# Crystals that contain nickel: density of states near the Fermi level and maximum zone-centre phonon frequency without LO shift

Calculated with PBE in GPAW 26.7.0: density of states near the Fermi level and maximum zone-centre phonon frequency without LO shift of 7 crystals that contain nickel.

```
crystal,structure,DOS within 0.2 eV of the Fermi level (states/eV per atom),"max. phonon at Γ, no LO shift (cm⁻¹)"
Al3NiRu,I4mm,0.32,411
HfNi2,cubic Laves,0.63,346
ScNi2,cubic Laves,0.78,324
AlNi2Ge,Heusler,0.34,281
NiCu3,Fm-3m,0.44,245
MgNiBi,half-Heusler,0.50,217
Ni2AgSn,Heusler,0.58,195
```

ScNi2 has the highest density of states near the Fermi level in the table, 0.78 states/eV per atom. Al3NiRu has the lowest, 0.32 states/eV per atom. Here the density of states near the Fermi level varies without a clear connection to the maximum zone-centre phonon frequency without LO shift.